**Formation energy and effective electron mass for a set of crystals of space group Pm**

The values below are calculated, not measured. They give the formation energy and effective electron mass of 11 crystals of space group Pm, from rev-vdW-DF2 runs in VASP. The mean atomic mass needs no calculation. The formula fixes it.

```
crystal        formation energy (eV/atom)  mean atomic mass (u)  electron mass (mₑ)
SiAs2TeO8                         -1.4779                    36                0.85
Hf2Se3S                           -1.4414                   104                0.43
Ge3SnO4                           -1.3024                    50                0.59
Be4IBr6Cl                         -1.2388                    56                0.47
BaPbC2S2N2Cl2                     -0.8183                    53                0.83
W2Mo2TeSe3S4                      -0.7450                    88                0.69
Zn5Sn3TeSe7                       -0.4010                    85                0.38
Ge3SnSe3S                         -0.3292                    76                0.37
Ge7SnTe2Se5S                      -0.2284                    82                0.23
Ge8Te3Se4S                        -0.1815                    82                0.25
Hg4SeS3                           -0.1531                   122                0.40
```

The table shows a trend. When the formation energy is higher, the effective electron mass is mostly smaller. Hf2Se3S and BaPbC2S2N2Cl2 are a counterexample. With -0.8183 eV/atom against -1.4414 eV/atom, BaPbC2S2N2Cl2 has the higher formation energy. But its effective electron mass is larger: 0.83 mₑ, against 0.43 mₑ for Hf2Se3S. Split the table in two. The 7 crystals that contain selenium have a mean formation energy of -0.4971 eV/atom. The remaining ones average -1.2093 eV/atom.